# Calculated shear modulus and elastic constant C13 of crystals of four elements

The table below contains 16 crystals of four elements, together with their shear modulus and elastic constant C13 as calculated in VASP with PBEsol. Calculations of this kind do not show whether all of these crystals can be made, and some of them exist only on paper.

| crystal | structure | shear modulus (GPa) | C13 (GPa) |
|---|---|---|---|
| ScAl2InN4 | P4mm | 140.84 | 136.1 |
| Hf2TiC2N | P-3m1 | 202.28 | 134.3 |
| Ba2HfTiO6 | P4mm | 100.74 | 87.1 |
| Al2GaPN2 | P3m1 | 57.71 | 82.1 |
| Sr2HfSnO6 | P4/mmm | 99.38 | 81.8 |
| Mg3ZnGe2O8 | P-3m1 | 47.80 | 65.9 |
| Al4GaAs2P3 | R3m | 44.09 | 42.0 |
| Zn3CdTeS3 | P3m1 | 25.23 | 40.4 |
| MgCd2Te2S | I-4m2 | 13.52 | 39.1 |
| ZnCd2TeS2 | P3m1 | 17.45 | 39.0 |
| Be2Cd2TeSe3 | P3m1 | 22.07 | 37.5 |
| AlIn5As3P3 | P3m1 | 31.37 | 35.8 |
| AlHgSbSe | R3m | 21.60 | 32.5 |
| GaIn2Sb2As | P3m1 | 23.21 | 28.9 |
| BaSrIN | R3m | 21.95 | 25.1 |
| Sn4PbTe4Se | I4/mmm | 27.75 | 5.4 |

As a general tendency, the elastic constant C13 is higher where the shear modulus is higher. The tendency does not hold for every pair. For Sn4PbTe4Se, the shear modulus is higher than for MgCd2Te2S (27.75 GPa and 13.52 GPa), but the elastic constant C13 is lower (5.4 GPa and 39.1 GPa). The 3 crystals that contain hafnium have a mean shear modulus of 134.13 GPa, while the others have a mean of 38.05 GPa.